## Films with (11-20) faces that contain gold, calculated work function, surface energy, mean nearest-neighbour distance and density of states near the Fermi level

The table lists work function, surface energy, mean nearest-neighbour distance and density of states near the Fermi level for 10 films with (11-20) faces that contain gold. All values were calculated at the PBEsol level with GPAW 26.7.0.

| crystal | crystal structure | film | work function (eV) | surface energy (J/m²) | mean nearest-neighbour distance (Å) | DOS within 0.2 eV of the Fermi level (states/eV per atom) |
|---|---|---|---|---|---|---|
| AlAuTe2(11-20) | R3m | 6.7 Å | 4.81 | 0.19 | 2.6069 | 0.28 |
| CdAu(11-20) | WC type | 10.6 Å | 4.41 | 0.84 | 2.8175 | 0.34 |
| AuGe2SbTe5(11-20) | P3m1 | 6.4 Å | 4.48 | 0.39 | 2.7165 | 0.37 |
| CuAuSnBi(11-20) | P3m1 | 8.7 Å | 4.44 | 0.72 | 2.6586 | 0.45 |
| InAuPdSn(11-20) | P3m1 | 6.3 Å | 4.47 | 0.95 | 2.6938 | 0.51 |
| AlAgAu(11-20) | R3m | 4.4 Å | 4.68 | 1.21 | 2.5562 | 0.52 |
| Ba2AuPtAs2(11-20) | P-6m2 | 8.8 Å | 3.43 | 0.80 | 2.7176 | 0.59 |
| NiAuPdSn(11-20) | P3m1 | 4.0 Å | 4.69 | 1.13 | 2.5112 | 0.67 |
| AuSn(11-20) | NiAs type | 6.5 Å | 4.43 | 0.83 | 2.8023 | 0.71 |
| InAuSb2(11-20) | P3m1 | 4.3 Å | 4.86 | 0.40 | 2.6615 | 0.77 |

Of all entries, CdAu(11-20) has the largest mean nearest-neighbour distance, 2.8175 Å. NiAuPdSn(11-20) has the smallest one, 2.5112 Å. On the whole, the work function is smaller in crystals whose mean nearest-neighbour distance is larger. The tendency does not hold for InAuSb2(11-20) compared with AlAgAu(11-20). InAuSb2(11-20) has the larger mean nearest-neighbour distance, 2.6615 Å against 2.5562 Å. Its work function of 4.86 eV is still larger than the 4.68 eV of AlAgAu(11-20). The tendency also fails for AuGe2SbTe5(11-20) and CuAuSnBi(11-20). AuGe2SbTe5(11-20) has a larger mean nearest-neighbour distance than CuAuSnBi(11-20) (2.7165 Å vs. 2.6586 Å). Its work function, however, is larger than that of CuAuSnBi(11-20) (4.48 eV vs. 4.44 eV). Compare AuGe2SbTe5(11-20) and Ba2AuPtAs2(11-20). The mean nearest-neighbour distance is almost equal (2.7165 Å and 2.7176 Å). The work function is clearly different (4.48 eV and 3.43 eV).